For 11 point defects in crystals that contain iron, the table gives the change in volume per atom, density of states near the Fermi level, maximum atomic spin moment and distance to the site's neighbours as calculated with PBE. The calculations were run in VASP.

| crystal | crystal structure | defect | change in volume (%) | DOS within 0.4 eV of the Fermi level (states/eV per atom) | max. spin moment of an atom (μB) | mean distance to neighbours (Å) |
|---|---|---|---|---|---|---|
| CdFeO2 | R-3m | 25% N | -1.639 | 0.717 | 3.69 | 2.242 |
| FeNiPt | P3m1 | 25% Co, −1% biaxial strain in the (0001) plane | -0.365 | 0.964 | 2.86 | 2.609 |
| HfFe2 | cubic Laves | 6.25% Mn | -0.098 | 0.841 | 1.87 | 2.474 |
| Fe3Ni2 | P4/mmm | 12.5% Co | 0.040 | 0.880 | 2.65 | 2.508 |
| FePd | R-3m | 6.25% Mn | 0.330 | 0.979 | 3.65 | 2.738 |
| FeNi | P4mm | 6.25% Al | 0.358 | 0.894 | 2.66 | 2.546 |
| Fe2Ni | I4/mmm | 11.1% Zn | 0.560 | 0.832 | 2.53 | 2.536 |
| FeCo2Ni | P4/mmm | 12.5% Zn | 0.688 | 0.940 | 2.67 | 2.534 |
| Fe3Ni4Pd2Pt3 | Pmm2 | 12.5% Mn | 0.863 | 0.987 | 3.48 | 2.690 |
| Fe | Fmmm | Ru-doped, −1.2% biaxial strain in the (110) plane, cell of 32 atoms | 1.072 | 1.282 | 1.84 | 2.514 |
| MnFe2Co | P2/m | 25% Ni | 2.412 | 1.199 | 2.63 | 2.483 |

The change in volume per atom ranges from -1.639 % for CdFeO2 with 25% N to 2.412 % for MnFe2Co with 25% Ni. On the whole, the change in volume per atom tends to be larger where the density of states near the Fermi level is higher. Compare FeNiPt with 25% Co and Fe2Ni with 11.1% Zn: the density of states near the Fermi level is higher for FeNiPt with 25% Co (0.964 states/eV per atom, against 0.832 states/eV per atom), but the change in volume per atom is smaller (-0.365 %, against 0.560 %).